For 10 films with (010) faces, the table reports work function, surface energy and density of states near the Fermi level as obtained from calculations with PBEsol. These calculations were carried out in Quantum ESPRESSO.

```
crystal         crystal structure    film  work function (eV)  surface energy (J/m²)  DOS within 0.2 eV of the Fermi level (states/eV per atom)
Ni2SiGe(010)               Pmc2_1  11.2 Å                4.48                    2.2                                                        0.5
Y2AlSi2Sn(010)               C2/m   8.3 Å                3.69                    1.1                                                        0.4
CoNiSi2(010)               Pmn2_1  15.5 Å                4.98                    2.9                                                        0.6
Fe5Co(010)                   Cmmm  17.9 Å                5.00                    2.9                                                        0.7
TiSi2(010)                   Fddd   6.1 Å                4.74                    2.1                                                        0.6
TiMoSi2(010)                P-6m2   4.4 Å                3.75                    2.2                                                        0.9
CoNi3Si2(010)              P2_1/m   3.7 Å                4.80                    2.4                                                        1.1
Al6Ni5Cu(010)                Cmmm  18.3 Å                4.78                    1.8                                                        0.4
NiPdSi2(010)               Pmn2_1  16.1 Å                4.85                    1.9                                                        0.4
Si2GeSnC2(010)                 Cm   5.2 Å                5.01                    1.5                                                        0.4
```

In most cases, a higher density of states near the Fermi level goes with a higher surface energy. TiMoSi2(010) runs against this tendency when compared with CoNiSi2(010). Its density of states near the Fermi level is higher, with 0.9 states/eV per atom as opposed to 0.6 states/eV per atom. Its surface energy, however, is lower, with 2.2 J/m² as opposed to 2.9 J/m². A mean density of states near the Fermi level of 0.8 states/eV per atom is found for the 3 crystals that contain cobalt. The other crystals give a mean of 0.5 states/eV per atom.